Calculated volume per atom, formation energy and density of states near the Fermi level of crystals that contain molybdenum

The values in the table were not taken from experiment but calculated with LDA in VASP: they gave the volume per atom, formation energy and density of states near the Fermi level of 11 crystals that contain molybdenum. We obtained the mean atomic mass from the formula of each crystal, not from the calculations.

| crystal | volume per atom (Å³) | formation energy (eV/atom) | DOS within 0.2 eV of the Fermi level (states/eV per atom) | mean atomic mass (u) |
|---|---|---|---|---|
| Ta5Mo3 (R32) | 16.773 | 0.04 | 1.07 | 149.1 |
| AlOs2Mo (Heusler) | 14.028 | -0.14 | 0.59 | 125.8 |
| Hf3MoN2 (Imm2) | 14.120 | -1.31 | 0.52 | 109.9 |
| CaMoTe2Cl (I-4m2) | 27.192 | -0.65 | 0.81 | 85.3 |
| NbVMo2 (F-43m) | 14.922 | -0.08 | 0.69 | 83.9 |
| HfMoTeS3 (P3m1) | 19.919 | -0.98 | 0.60 | 83.0 |
| TiMo (Cmme) | 15.387 | -0.04 | 1.39 | 71.9 |
| Mn5Mo3 (P4/mmm) | 12.185 | 0.15 | 1.55 | 70.3 |
| ZrRu2MoN2 (P4mm) | 12.293 | -0.03 | 0.77 | 69.6 |
| Zr3MoN2 (Imm2) | 14.708 | -1.29 | 0.55 | 66.3 |
| Nb2MoCN2 (P3m1) | 10.473 | -0.80 | 0.52 | 53.6 |

On the whole, the density of states near the Fermi level was higher where the formation energy was higher. This did not hold for NbVMo2 and CaMoTe2Cl. Although the formation energy was higher for NbVMo2 (-0.08 eV/atom) than for CaMoTe2Cl (-0.65 eV/atom), the density of states near the Fermi level of NbVMo2 (0.69 states/eV per atom) was lower than that of CaMoTe2Cl (0.81 states/eV per atom).

The formation energy was highest for Mn5Mo3 and lowest for Hf3MoN2, with values of 0.15 eV/atom and -1.31 eV/atom. For the 4 entries that contain nitrogen, the mean formation energy came to -0.86 eV/atom, whereas the other entries gave -0.24 eV/atom.